Here 12 point defects in crystals that contain potassium are set side by side by their gap between filled and empty levels and maximum atomic spin moment. Every value was computed with HSE06@PBE using GPAW 26.7.0. These calculations started from structures already relaxed with PBEsol.

```
crystal,crystal structure,defect,gap between filled and empty levels (eV),max. spin moment of an atom (μB)
K3SbSe4,R3c,"Cl-doped, cell of 32 atoms",0.7,0.128
KMgP,Cmme,"H interstitial, −4.5% biaxial strain in the (110) plane, cell of 25 atoms",0.8,0.079
KMgH3,cubic perovskite,"H vacancy, cell of 39 atoms",1.1,0.034
KNaI2,R-3m,"Te-doped, cell of 28 atoms",1.1,0.323
KBe2BO3F2,R32,"F vacancy, cell of 35 atoms",1.4,0.067
KLaC4,C2,"C vacancy (5-fold site), cell of 23 atoms",1.4,0.455
K2SnBr6,P2_1/c,4.17% Se,1.7,0.329
K2PtCl6,Fm-3m,"Cl vacancy, cell of 35 atoms",1.8,0.458
KAlSiO4,P6_3,"Al interstitial, cell of 43 atoms",2.3,0.261
K2PtF6,P-3m1,5.56% O,2.5,0.386
K3NaS2O8,P-3m1,"S vacancy, cell of 27 atoms",3.2,1.007
KLuF4,R-3m,"Lu vacancy, cell of 23 atoms",3.6,0.417
```

The largest gap between filled and empty levels in the table belongs to the Lu vacancy in KLuF4, at 3.6 eV, while Cl-doped K3SbSe4 sits at the other end with 0.7 eV. As a rule, crystals with a larger maximum atomic spin moment here also have a larger gap between filled and empty levels, though the pattern is not without exceptions. Not every crystal follows suit. Although the C vacancy in KLaC4 exceeds the Al interstitial in KAlSiO4 in maximum atomic spin moment, with 0.455 μB against 0.261 μB, its gap between filled and empty levels of 1.4 eV is smaller than that of the Al interstitial in KAlSiO4, which is 2.3 eV. The same kind of departure appears for Cl-doped K3SbSe4 and the H vacancy in KMgH3. Here Cl-doped K3SbSe4 is the crystal with the larger maximum atomic spin moment, at 0.128 μB rather than 0.034 μB, but its gap between filled and empty levels, 0.7 eV, is smaller than the 1.1 eV of the H vacancy in KMgH3.